Table of density and volume per atom: crystals of two elements

For 8 crystals of two elements, the following table gives the density and volume per atom. All values were calculated with PBE, using the unnamed plane-wave code.

| crystal | structure | density (g/cm³) | volume per atom (Å³) |
|---|---|---|---|
| HgW | rock salt | 15.4 | 20.7 |
| InP | rock salt | 5.7 | 21.3 |
| MgO | NiAs type | 3.4 | 9.9 |
| MgO | P4_132 | 1.7 | 19.6 |
| Ca2P | P6/mmm | 2.1 | 29.6 |
| RbSi2 | I4_1md | 3.3 | 23.9 |
| SiC4 | P4/mmm | 3.3 | 7.7 |
| Al2H3 | P-3m1 | 2.1 | 8.9 |

There is no obvious connection here between density and volume per atom. To obtain the density, divide the mean atomic mass in u by the volume per atom in Å³, then multiply by 1.6605 to convert to g/cm³.